Calculated mean nearest-neighbour distance, density of states near the Fermi level and density of crystals of space group P4/mbm

We calculate the mean nearest-neighbour distance, density of states near the Fermi level and density of 11 crystals of space group P4/mbm with r2SCAN, using VASP, and collect the results in the table below.

| crystal | mean nearest-neighbour distance (Å) | DOS within 0.2 eV of the Fermi level (states/eV per atom) | density (g/cm³) |
|---|---|---|---|
| LuB2C2 | 1.74 | 0.16 | 7.535 |
| Mo3B2 | 2.19 | 0.47 | 9.015 |
| Lu2InNi2 | 2.69 | 0.53 | 10.390 |
| TaNb2B2 | 2.23 | 0.25 | 10.175 |
| Th3Ge2 | 2.97 | 0.83 | 10.496 |
| Hf3B2 | 2.28 | 0.89 | 12.770 |
| FeRe2B2 | 2.09 | 0.63 | 15.052 |
| YB2C2 | 1.75 | 0.17 | 4.375 |
| Sc2Ni2Sn | 2.61 | 0.61 | 6.401 |
| Th3Al2 | 3.03 | 1.11 | 9.037 |
| Ca2Au2Pb | 2.96 | 0.38 | 9.032 |

- Crystals with a larger mean nearest-neighbour distance mostly have a higher density of states near the Fermi level as well.
- A case that does not fit is the comparison of Ca2Au2Pb (mean nearest-neighbour distance 2.96 Å, density of states near the Fermi level 0.38 states/eV per atom) with FeRe2B2 (mean nearest-neighbour distance 2.09 Å, density of states near the Fermi level 0.63 states/eV per atom), where the larger mean nearest-neighbour distance is accompanied by a lower density of states near the Fermi level.
- Close values of the mean nearest-neighbour distance (2.97 Å for Th3Ge2, 2.96 Å for Ca2Au2Pb) do not bring close values of the density of states near the Fermi level, which are 0.83 states/eV per atom and 0.38 states/eV per atom.
- Grouping the 6 crystals that contain boron gives a mean density of states near the Fermi level of 0.43 states/eV per atom. Outside this group the mean is 0.69 states/eV per atom.
- The largest value of the density of states near the Fermi level belongs to Th3Al2 (1.11 states/eV per atom) and the smallest to LuB2C2 (0.16 states/eV per atom).